The table below lists the minimum direct gap and effective electron mass of 9 crystals that contain zinc, calculated with LDA in FLEUR. These calculations start from structures that had already been relaxed with PBE.

| crystal | structure | minimum direct gap (eV) | electron mass (mₑ) |
|---|---|---|---|
| LaZnPO | P4/nmm | 0.476 | 0.24 |
| ZnCdTe2 | P-4m2 | 0.480 | 0.04 |
| Zn3HgS4 | P3m1 | 0.574 | 0.10 |
| ZnHg2Te3 | C2 | 0.787 | 0.22 |
| Zn4TeSe2S | I-4 | 0.915 | 0.08 |
| MgZnSe2 | P3m1 | 1.312 | 0.11 |
| MgZnPbS3 | Imm2 | 1.620 | 0.32 |
| Mg3ZnO4 | Pm-3m | 3.093 | 0.27 |
| KNaZn2F6 | Fm-3m | 3.272 | 0.44 |

Of the crystals listed, KNaZn2F6 has the largest minimum direct gap (3.272 eV) and LaZnPO the smallest (0.476 eV). There is a broad tendency for a larger minimum direct gap to go with a larger effective electron mass. Zn4TeSe2S and LaZnPO go against this tendency. Zn4TeSe2S has the larger minimum direct gap (0.915 eV against 0.476 eV), yet its effective electron mass is smaller (0.08 mₑ against 0.24 mₑ). The mean minimum direct gap is 0.727 eV among the 3 crystals that contain tellurium and 1.724 eV among the rest.